## Calculated densities of crystals of space group Pnnm that contain selenium

For 6 crystals of space group Pnnm that contain selenium, the table gives the densities as calculated with PBE in VASP. The mean atomic mass requires no calculation of the crystal. It follows from the formula alone.

| crystal | density (g/cm³) | mean atomic mass (u) |
|---|---|---|
| Be2Se | 3.4 | 32.33 |
| Si2Se | 3.8 | 45.05 |
| MgSe2 | 4.2 | 60.75 |
| ZnSe2 | 5.6 | 74.44 |
| PtSe2 | 9.1 | 117.67 |
| Pt2Se | 15.0 | 156.38 |

Ranking the crystals by density gives exactly the ranking by mean atomic mass.